Using VASP at the PBEsol+SOC level, we obtained the density of states near the Fermi level and formation energy of 9 crystals of two elements, as listed below. The column of mean atomic masses follows from the composition alone and required no calculation.

| crystal | structure | DOS within 0.2 eV of the Fermi level (states/eV per atom) | formation energy (eV/atom) | mean atomic mass (u) |
|---|---|---|---|---|
| VMo3 | Fm-3m | 0.5 | -0.101 | 85 |
| CuRu | WC type | 1.2 | 0.343 | 82 |
| CuAg3 | Cu3Au type | 0.3 | 0.067 | 97 |
| VRe | CsCl type | 0.5 | -0.336 | 119 |
| ZnBi2 | P6/mmm | 0.6 | 0.269 | 161 |
| BeAu | P2_13 | 0.2 | -0.226 | 103 |
| NbMo3 | Fm-3m | 0.5 | -0.078 | 95 |
| VMo | CsCl type | 0.7 | -0.124 | 73 |
| TaRh | P4/mmm | 0.7 | -0.469 | 142 |

Of all entries, CuRu has the highest density of states near the Fermi level (1.2 states/eV per atom) and BeAu the lowest (0.2 states/eV per atom). No clear relation between density of states near the Fermi level and mean atomic mass is apparent in this table.